### Computed work function and density of states near the Fermi level for films that contain sulfur

Below are calculated work function and density of states near the Fermi level for 9 films that contain sulfur. The values come from PBEsol calculations run in GPAW.

```
crystal           crystal structure                     film  work function (eV)  DOS within 0.2 eV of the Fermi level (states/eV per atom)
Pb5S2O8(010)                      –   15 Å, S at the surface                5.79                                                        0.1
Mo10S2O13(10-11)                  –   10 Å, S at the surface                5.63                                                        0.4
Pd3Te4S2(10-10)                   –   10 Å, S at the surface                5.48                                                        0.5
Te5S2(0001)                       –   14 Å, S at the surface                5.35                                                        0.3
Mn3Ni2S5(001)                     –  12 Å, Ni at the surface                5.20                                                        0.6
NiS(11-20)                      R3m                    4.7 Å                5.15                                                        0.7
Ni2SeS(11-20)                 P-6m2                    3.5 Å                4.83                                                        1.0
Ti3Se2S(100)                      –   10 Å, S at the surface                4.75                                                        0.8
TiVS2(010)                        –  12 Å, Ti at the surface                2.98                                                        0.7
```

Crystals with a higher density of states near the Fermi level tend to have a smaller work function. The trend does not hold for Ni2SeS(11-20) compared with TiVS2(010). With a density of states near the Fermi level of 1.0 states/eV per atom against 0.7 states/eV per atom, Ni2SeS(11-20) still has the larger work function, 4.83 eV against 2.98 eV. The largest work function belongs to Pb5S2O8(010) and the smallest work function to TiVS2(010).